I calculated the formation energy and maximum atomic spin moment of 8 crystals that contain calcium with PBE+U in VASP 6.6.1, and the results are in the table below.

| crystal | structure | formation energy (eV/atom) | max. spin moment of an atom (μB) |
|---|---|---|---|
| Rb2CaV4O12 | I-4 | -2.536 | 0.0 |
| Ca7VCo2O12 | R32 | -2.766 | 1.1 |
| Ca2Ni9O13 | C2/m | -1.467 | 1.7 |
| Ca3VCoO6 | C2/c | -2.772 | 2.7 |
| SrCa3Fe2O6 | Cm | -2.630 | 3.7 |
| Ca4FeWO8 | Cmmm | -2.753 | 3.7 |
| Ca2NbMnO6 | P2_1/c | -3.013 | 3.8 |
| CaScMnO4 | P2_12_12_1 | -2.986 | 3.9 |

Of all the crystals here, Ca2Ni9O13 has the highest formation energy (-1.467 eV/atom), while Ca2NbMnO6 has the lowest (-3.013 eV/atom). There is a general tendency for the maximum atomic spin moment to fall as the formation energy rises, though not in every case.

Compare SrCa3Fe2O6 and Ca7VCo2O12: the formation energy is higher for SrCa3Fe2O6 (-2.630 eV/atom, against -2.766 eV/atom), but the maximum atomic spin moment is larger (3.7 μB, against 1.1 μB). Compare Ca7VCo2O12 and Ca4FeWO8. Their formation energies are -2.766 eV/atom and -2.753 eV/atom, nearly equal, but their maximum atomic spin moments are 1.1 μB and 3.7 μB.